Calculated formation energy and density of states near the Fermi level of crystals that contain molybdenum

Included here are 11 crystals that contain molybdenum, each with its formation energy and density of states near the Fermi level. The calculations were carried out in VASP 6.6.1 at the PBEsol level.

| crystal | formation energy (eV/atom) | DOS within 0.2 eV of the Fermi level (states/eV per atom) |
|---|---|---|
| Mo5As4 (I4/m) | −0.32 | 0.5 |
| Ag2Mo5 (Fmmm) | 0.28 | 0.7 |
| Au4Mo (I4/m) | 0.25 | 1.1 |
| Zr2Mo2C3N (R-3m) | −0.53 | 0.4 |
| AgMoO3 (cubic perovskite) | −1.42 | 0.2 |
| CoWMoB2 (Cmmm) | −0.45 | 0.7 |
| Mo3Sn (P6_3/mmc) | 0.14 | 0.6 |
| Ni2IrMoSi4 (Pm) | −0.50 | 0.3 |
| ZrHfMo2Si4 (Pmm2) | −0.39 | 0.5 |
| AgPtMo6 (Pm-3) | 0.10 | 0.8 |
| Mo3B2 (P4/mbm) | −0.43 | 0.5 |

The highest density of states near the Fermi level in the table belongs to Au4Mo (1.1 states/eV per atom), and the lowest to AgMoO3 (0.2 states/eV per atom). As a rule, though not without exception, a higher formation energy is accompanied by a higher density of states near the Fermi level in this set. Mo5As4 and CoWMoB2 go against this tendency. The formation energy of Mo5As4 is higher (−0.32 eV/atom compared with −0.45 eV/atom), but its density of states near the Fermi level, at 0.5 states/eV per atom, is lower than the 0.7 states/eV per atom of CoWMoB2.

Whether each of these crystals can be made is not shown by the calculations, and some of them exist only on paper.